# Table of surface energy and mean nearest-neighbour distance for films that contain palladium

Listed here are 15 films that contain palladium together with their surface energy and mean nearest-neighbour distance, each obtained from a MACE-MPA-0 calculation in MACE 0.3.16.

```
crystal         crystal structure    film  surface energy (J/m²)  mean nearest-neighbour distance (Å)
PdSe2(100)                   Pa-3  12.4 Å                   0.19                               2.4684
KLaPdO3(100)                 C2/m  13.0 Å                   0.54                               2.2490
InPdSn(11-20)                P3m1   5.1 Å                   0.56                               2.6972
InPd(110)               CsCl type  13.8 Å                   0.66                               2.8086
CoPdO2(11-20)                R-3m   4.3 Å                   0.83                               1.8984
CaPd2Ge2(100)              I4/mmm   8.7 Å                   0.88                               2.6135
MgPd(110)               CsCl type   4.5 Å                   1.01                               2.7292
PdGe(100)                    Pnma   8.8 Å                   1.27                               2.5290
NiPdSiGe(100)              Pmn2_1   6.7 Å                   1.31                               2.3523
FePd3(111)             Cu3Au type   6.7 Å                   1.40                               2.7116
PdIrGe(100)                P4/nmm   9.6 Å                   1.51                               2.4401
FePd(11-20)               WC type   5.4 Å                   1.63                               2.5120
Ni2Pd4Si3(010)               Amm2   5.3 Å                   1.69                               2.3456
Pd4Mo(10-11)                 R-3m   7.1 Å                   1.72                               2.6909
CoNi3Pd2(010)                Amm2   3.7 Å                   1.76                               2.3989
```

Among these crystals, CoNi3Pd2(010) has the highest surface energy, at 1.76 J/m², and PdSe2(100) the lowest, at 0.19 J/m². The mean nearest-neighbour distance does not follow the surface energy in any clear way here. Among the 3 crystals that contain nickel, the surface energy averages 1.59 J/m², while the others average 1.02 J/m².